# Computed ionisation energy and band gap of selected films with (10-10) faces

The table lists the ionisation energy and band gap of 12 films with (10-10) faces, calculated with LDA in VASP.

| crystal | crystal structure | film | ionisation energy (eV) | band gap (eV) |
|---|---|---|---|---|
| AlP(10-10) | wurtzite | 13.3 Å | 5.825 | 1.6 |
| MgTe(10-10) | NiAs type | 14.7 Å | 5.835 | 1.2 |
| Cd3Se2S(10-10) | – | 11 Å, S at the surface | 5.977 | 1.2 |
| ZnS(10-10) | P6_3mc | 10.8 Å | 5.280 | 1.0 |
| K2BrCl(10-10) | R-3m | 5.1 Å | 5.663 | 3.8 |
| InP(10-10) | wurtzite | 10.7 Å | 5.290 | 1.0 |
| AlN(10-10) | wurtzite | 16.1 Å | 5.891 | 2.8 |
| Ga3SbAs2(10-10) | – | 10 Å, Sb at the surface | 4.293 | 0.2 |
| AlInS3(10-10) | P6_3/mmc | 10.2 Å | 5.936 | 0.9 |
| SiC(10-10) | wurtzite | 8.0 Å, H-capped | 5.138 | 2.8 |
| InN(10-10) | wurtzite | 9.1 Å | 5.386 | 0.3 |
| ScAlN2(10-10) | R-3m | 3.5 Å | 4.620 | 1.6 |

Cd3Se2S(10-10) has the highest ionisation energy in the table (5.977 eV), and Ga3SbAs2(10-10) has the lowest ionisation energy (4.293 eV). Ionisation energy varies independently of band gap across the listed crystals, as far as the table shows.